Computed gap between filled and empty levels and change in volume per atom across point defects in crystals that contain carbon

This table gives the gap between filled and empty levels and change in volume per atom of 8 point defects in crystals that contain carbon as calculated with r2SCAN in the unnamed plane-wave code.

| crystal | crystal structure | defect | gap between filled and empty levels (eV) | change in volume (%) |
|---|---|---|---|---|
| Mg2C | antifluorite | Te-doped, cell of 48 atoms | 0.7 | 4.077 |
| SrB2C2 | I4/mcm | Ga-doped, cell of 40 atoms | 0.3 | 3.167 |
| Ge2SnC3 | Cc | P-doped, cell of 36 atoms | 0.0 | 3.030 |
| Al6C3N2 | R-3m | B-doped, cell of 44 atoms | 0.0 | 0.919 |
| Na2MgC2O6 | R-3 | N-doped, cell of 44 atoms | 2.4 | 0.752 |
| Hf2CN4 | P-3m1 | Zr-doped, cell of 28 atoms | 2.7 | 0.274 |
| Ge3C | Cm | 5.56% Al | 0.0 | −0.800 |
| Si10GeC | Cm | B-doped, cell of 36 atoms | 0.0 | −2.629 |

The 3 crystals that contain germanium have a mean gap between filled and empty levels of 0.0 eV, the others one of 1.2 eV. Between the gap between filled and empty levels and the change in volume per atom, no consistent trend can be seen here.